The maximum gap near the Fermi level and maximum atomic spin moment shown here for 7 point defects in crystals that contain zinc come from PBEsol calculations run in GPAW 26.7.0.

```
crystal    crystal structure                               defect  max. gap near the Fermi level (eV)  max. spin moment of an atom (μB)
MgZnO2                  P3m1           Ag-doped, cell of 32 atoms                               1.164                              0.31
ZnS              zinc blende   Zn-on-S antisite, cell of 32 atoms                               1.765                              0.28
ZnAl2O4               spinel         Zn vacancy, cell of 27 atoms                               3.891                              0.25
ZnAlInO4                Imma         In vacancy, cell of 27 atoms                               2.018                              0.24
K4ZnP2                  R-3m           Si-doped, cell of 28 atoms                               0.525                              0.16
MgZnGe2O6                 R3         Zn vacancy, cell of 39 atoms                               3.142                              0.15
ZnGa4CdO8              F-43m  Zn-on-Ga antisite, cell of 28 atoms                               1.519                              0.11
```

There is no clear link between maximum gap near the Fermi level and maximum atomic spin moment among these crystals.